# Log entry, crystals with the wurtzite structure: lattice parameters a

This table holds the lattice parameters a for 14 crystals with the wurtzite structure. None of it is measured: the numbers were computed with MACE-MPA-0+D3(BJ), using MACE. Unlike the other columns, the mean atomic mass is simply worked out from the formula.

```
crystal  mean atomic mass (u)  a (Å)
SiC                        20   3.09
ZnO                        41   3.26
MgO                        20   3.27
BeS                        21   3.42
BeSe                       44   3.65
ZnS                        49   3.80
BeTe                       68   3.98
AlAs                       51   4.00
ZnSe                       72   4.01
CdS                        72   4.15
MgSe                       52   4.21
GaSb                       96   4.33
AgBr                       94   4.38
HgSe                      140   4.38
```

Each step down the group in BeS 3.42 Å, BeSe 3.65 Å, BeTe 3.98 Å brings a higher value of the lattice parameter a. Where the mean atomic mass is higher, the lattice parameter a is usually larger too. Take ZnSe (mean atomic mass 72 u, lattice parameter a 4.01 Å) and MgSe (mean atomic mass 52 u, lattice parameter a 4.21 Å). The first has the higher mean atomic mass, but its lattice parameter a is smaller, which goes against the trend.